The following table gives calculated values of the maximum gap near the Fermi level and distance to the site's neighbours for 10 nitrogen-doped crystals. All calculations were carried out with PBEsol in VASP.

| crystal | crystal structure | defect | max. gap near the Fermi level (eV) | mean distance to neighbours (Å) |
|---|---|---|---|---|
| GeO2 | P4_2/mnm | N-doped, cell of 24 atoms | 0.70 | 1.9158 |
| Li3PO4 | Pmn2_1 | N-doped, cell of 32 atoms | 4.35 | 1.6223 |
| Zr2HfGeO8 | I-4 | N-doped, cell of 24 atoms | 2.66 | 2.1484 |
| SiC | wurtzite | N-doped, cell of 36 atoms | 2.24 | 1.9078 |
| Be3CdSe3S | R3m | N-doped, cell of 32 atoms | 2.32 | 1.6580 |
| PtSeS | – | N-doped, sheet, cell of 36 atoms | 0.76 | 2.0938 |
| C | diamond | N-doped, +0.5% biaxial strain in the (111) plane, cell of 32 atoms | 3.40 | 1.5931 |
| Si3GeO8 | C2/m | N-doped, cell of 36 atoms | 3.06 | 1.8278 |
| AgGaS2 | I-42d | N-doped, cell of 32 atoms | 0.96 | 2.0301 |
| CdS | zinc blende | N-doped, cell of 32 atoms | 0.88 | 2.1655 |

Among the crystals of the table, N-doped Li3PO4 had the largest maximum gap near the Fermi level, at 4.35 eV, and N-doped GeO2 the smallest, at 0.70 eV. In most cases, a crystal with a larger distance to the site's neighbours than another had a smaller maximum gap near the Fermi level. An exception was found in N-doped Zr2HfGeO8 and N-doped GeO2. Although the distance to the site's neighbours was larger for N-doped Zr2HfGeO8 (2.1484 Å) than for N-doped GeO2 (1.9158 Å), the maximum gap near the Fermi level of N-doped Zr2HfGeO8 was larger: 2.66 eV against 0.70 eV.